Crystals of space group I-4m2: density and mean nearest-neighbour distance

Using SIESTA 5.4.2 with WC, the density and mean nearest-neighbour distance were calculated for 17 crystals of space group I-4m2. The table shows the results. Only the formula is needed for the mean atomic mass, so it does not depend on the calculations.

```
crystal      mean atomic mass (u)  density (g/cm³)  mean nearest-neighbour distance (Å)
HfTiSi2O8                      34              5.6                                1.703
HfTiSiGeO8                     38              5.9                                1.754
TiSiO4                         23              3.8                                1.802
ScTaO4                         48              6.1                                1.988
TiNbO4                         34              4.7                                1.992
LaTaO4                         64              6.6                                2.034
SnSeSN2                        52              5.3                                2.152
ZrHf2TaN4                      86             12.6                                2.234
CaMgNF                         24              3.0                                2.256
MgZn2S3                        42              3.4                                2.364
CaMnFeP2                       43              5.0                                2.368
Zn3TeS2                        65              4.8                                2.407
Zn5Se4S                        67              5.0                                2.431
Sc2AgAsSe2                     72              4.4                                2.581
GaSi                           49              4.8                                2.596
SiSn                           73              5.6                                2.783
GeBi2Te2Se2                   129              7.0                                2.938
```

At the top of the range of mean nearest-neighbour distance is GeBi2Te2Se2 with 2.938 Å. At the bottom is HfTiSi2O8 with 1.703 Å. On the whole, the mean atomic mass is higher where the mean nearest-neighbour distance is larger. Against this tendency, GaSi has a larger mean nearest-neighbour distance than ZrHf2TaN4 (2.596 Å against 2.234 Å) and still a lower mean atomic mass (49 u against 86 u). Another case to look at is CaMgNF compared with ScTaO4. Although CaMgNF has the larger mean nearest-neighbour distance of the two, at 2.256 Å against 1.988 Å, its mean atomic mass is lower: 24 u for CaMgNF, 48 u for ScTaO4. With almost equal mean nearest-neighbour distance, 2.234 Å for ZrHf2TaN4 and 2.256 Å for CaMgNF, the two crystals still differ clearly in mean atomic mass, 86 u against 24 u.